### Calculated volume per atom and bulk modulus of crystals that contain oxygen

For each of 17 crystals that contain oxygen, the table gives the volume per atom and bulk modulus as calculated with r2SCAN in the unnamed plane-wave code.

```
crystal                    volume per atom (Å³)  bulk modulus (GPa)
LuNbSi2O8 (I-4m2)                         10.84               220.9
K2TaBiO6 (Fm-3m)                          13.49               160.7
SnO2 (Pbcn)                               11.86               200.1
Ba3Zr2O7 (I4/mmm)                         16.09               130.3
K4TaSbO6 (P3)                             17.14                44.6
ScAl2GaO6 (R3)                             9.54               224.1
LaPbO (P4/nmm)                            24.26                61.5
SnSiO4 (Cmmm)                              9.85               259.4
AlBiO3 (cubic perovskite)                 10.61               210.6
Zn6WO8 (Fm-3m)                            10.84               128.8
Rb2TaNbO6 (P4/mmm)                        13.15               198.0
ScGaO3 (R32)                              10.67               208.9
La4SnPb3O4 (I4mm)                         24.07                62.4
SiGeSn2O8 (Immm)                          10.25               243.3
La2SnPbO2 (P4mm)                          23.88                63.1
AlGaCu2O4 (P-3m1)                         10.39               181.6
NbO (Pm-3m)                               12.51               259.9
```

A higher bulk modulus mostly goes with a smaller volume per atom in these crystals. An exception is NbO: its bulk modulus is higher than that of AlGaCu2O4 (259.9 GPa against 181.6 GPa), yet its volume per atom is larger (12.51 Å³ against 10.39 Å³). Averaged over the 3 crystals that contain lead, the bulk modulus is 62.3 GPa. The average over the others is 190.8 GPa. Extremes of bulk modulus: maximum 259.9 GPa (NbO), minimum 44.6 GPa (K4TaSbO6).